Longitudinal speed of sound, elastic constant C12 and elastic constant C44 of crystals that contain sulfur

The 19 crystals that contain sulfur in the table below were treated with PET-MAD-S 1.6 in UPET 0.3.1, and their calculated longitudinal speed of sound, elastic constant C12 and elastic constant C44 are listed.

| crystal | structure | longitudinal speed of sound (km/s) | C12 (GPa) | C44 (GPa) |
|---|---|---|---|---|
| MgHg5Se3S3 | P3m1 | 3.2 | 44 | 12.28 |
| Hg4Se3S | P3m1 | 3.0 | 41 | 12.56 |
| MgZnCd4S6 | P3m1 | 4.5 | 51 | 15.59 |
| Mg4TeSeS2 | P3m1 | 5.0 | 37 | 16.48 |
| CdPb3S4 | Pm-3m | 3.8 | 25 | 19.43 |
| Ti3PtS8 | R-3m | 4.6 | 28 | 20.64 |
| LuAgSeS | I4_1md | 3.9 | 47 | 21.97 |
| Cd4SeS3 | P-43m | 3.9 | 52 | 22.11 |
| Be2Cd3Se4S | I-4m2 | 4.2 | 30 | 26.49 |
| In2CuSbS2 | I-4m2 | 4.0 | 34 | 27.86 |
| Hf4SeS7 | R3m | 3.8 | 26 | 28.02 |
| Mg3SeS2 | I-4m2 | 5.7 | 28 | 28.94 |
| CdPbS2 | R-3m | 3.8 | 53 | 29.05 |
| KTaS3 | cubic perovskite | 5.7 | 44 | 35.17 |
| ScBS3 | R-3c | 6.9 | 63 | 35.79 |
| TiS2 | Fd-3m | 5.5 | 35 | 40.31 |
| Al2CS | R-3m | 9.4 | 40 | 81.17 |
| RuS2 | Pa-3 | 7.2 | 61 | 92.21 |
| Ta2CS | P6_3/mmc | 5.2 | 91 | 118.36 |

A higher longitudinal speed of sound is, on the whole, accompanied by a higher elastic constant C44. This tendency is not without exceptions. Mg4TeSeS2 has a higher longitudinal speed of sound than CdPbS2 (5.0 km/s against 3.8 km/s), yet its elastic constant C44 is lower (16.48 GPa against 29.05 GPa). Al2CS shows the highest longitudinal speed of sound (9.4 km/s) and Hg4Se3S the lowest (3.0 km/s).